# Results for crystals that contain hafnium: density and mean nearest-neighbour distance

The table gives density and mean nearest-neighbour distance for 14 crystals that contain hafnium, calculated with MACE-MPA-0 in MACE. The mean atomic mass comes from the formula, not from the calculations.

| crystal | mean atomic mass (u) | density (g/cm³) | mean nearest-neighbour distance (Å) |
|---|---|---|---|
| HfTiV2O8 (Cmm2) | 38 | 5.713 | 1.9484 |
| Li2HfO3 (Immm) | 40 | 6.670 | 2.0907 |
| ZrHfSiO6 (P2) | 44 | 3.429 | 1.7759 |
| HfGa4O8 (C2/m) | 45 | 6.144 | 1.9119 |
| LiLaHfTiO6 (F-43m) | 47 | 6.114 | 2.1316 |
| Hf3SnO8 (Pmm2) | 65 | 9.499 | 2.0526 |
| Zr2HfN3 (C2/m) | 67 | 9.258 | 2.2625 |
| ZrHfNbN3 (P3m1) | 67 | 9.622 | 2.2387 |
| HfVCoSi2 (I-4m2) | 69 | 7.911 | 2.4423 |
| Hf2TaNbN4 (Pmm2) | 86 | 12.767 | 2.2266 |
| HfMoSe4 (Cmmm) | 98 | 6.745 | 2.5585 |
| Sc3ZrHf2FeTe2 (Amm2) | 99 | 7.698 | 2.8188 |
| ZrHf3N2 (Cc) | 109 | 11.621 | 2.2398 |
| Hf3TaNbMn (R3m) | 144 | 12.543 | 2.5839 |

The smallest mean nearest-neighbour distance is that of ZrHfSiO6, 1.7759 Å. The largest is that of Sc3ZrHf2FeTe2, 2.8188 Å. The tendency is for the mean atomic mass to be higher in crystals whose mean nearest-neighbour distance is larger. Not every pair follows the tendency. Zr2HfN3 has a larger mean nearest-neighbour distance than Hf2TaNbN4 (2.2625 Å and 2.2266 Å), but its mean atomic mass is lower (67 u and 86 u).